# Data set: band gap, effective electron mass and mean nearest-neighbour distance of crystals of space group R3 that contain sulfur

The table below collects the band gap, effective electron mass and mean nearest-neighbour distance for 10 crystals of space group R3 that contain sulfur. Every value comes from a PBEsol calculation carried out in VASP. Calculations of this kind do not show whether all of these crystals can actually be made, and some of them exist only on paper.

| crystal | band gap (eV) | electron mass (mₑ) | mean nearest-neighbour distance (Å) |
|---|---|---|---|
| ScGa2InS6 | 1.215 | 0.40 | 2.43 |
| MgZn5S6 | 2.281 | 0.18 | 2.33 |
| Li2TaVS6 | 0.358 | 0.49 | 2.30 |
| Ni3SO6 | 0.363 | 1.81 | 1.79 |
| Sc2AlGaS6 | 1.460 | 1.06 | 2.41 |
| Co4SbAs3S4 | 0.642 | 3.44 | 2.28 |
| Au6SbAsS6 | 1.023 | 0.29 | 2.33 |
| ScAl2InS6 | 1.894 | 0.88 | 2.44 |
| Al3GaS6 | 1.849 | 0.72 | 2.37 |
| Ag6AsPS6 | 0.946 | 0.45 | 2.31 |

Among the crystals listed, the largest band gap belongs to MgZn5S6 (2.281 eV) and the smallest band gap to Li2TaVS6 (0.358 eV). The mean nearest-neighbour distances and band gaps in the table broadly rise together, so that a crystal with a larger mean nearest-neighbour distance usually also has a larger band gap. Set against MgZn5S6, ScGa2InS6 breaks the pattern: with 2.43 Å its mean nearest-neighbour distance is larger than the 2.33 Å of MgZn5S6, but with 1.215 eV its band gap is smaller than the 2.281 eV of MgZn5S6. Splitting the table into the 3 crystals that contain aluminium and all others gives mean band gaps of 1.734 eV and 0.975 eV, respectively. A close match in mean nearest-neighbour distance does not imply a close match in band gap, as the comparison of MgZn5S6 and Ag6AsPS6 shows: their mean nearest-neighbour distances are 2.33 Å and 2.31 Å, their band gaps 2.281 eV and 0.946 eV.